We have now completed PBE calculations in VASP for 8 crystals that contain nitrogen, and the table below gives the resulting effective hole mass, minimum direct gap and density for each of them.

\begin{tabular}{lrrr}
\hline
crystal & hole mass (mₑ) & minimum direct gap (eV) & density (g/cm³) \\
\hline
Lu2Al3N5 (Immm) & 0.4 & 1.711 & 7.76 \\
LuAlN2 (I4\_1/amd) & 0.4 & 1.374 & 8.47 \\
YAl2N3 (Immm) & 0.4 & 1.959 & 4.74 \\
Y9Sc2InN12 (C2/m) & 0.4 & 1.056 & 5.77 \\
ScAl2InN4 (R3m) & 0.7 & 2.407 & 5.40 \\
Y3AlInN5 (Cm) & 1.0 & 1.890 & 5.65 \\
Ti2N2O (Cc) & 1.2 & 1.457 & 4.36 \\
Y3Si6N11 (P4bm) & 1.6 & 3.084 & 4.04 \\
\hline
\end{tabular}

The table suggests that a larger effective hole mass goes, more often than not, with a lower density. This tendency does not hold everywhere. Y3AlInN5 has a larger effective hole mass than YAl2N3 (1.0 mₑ against 0.4 mₑ), yet its density of 5.65 g/cm³ is higher than the 4.74 g/cm³ of YAl2N3.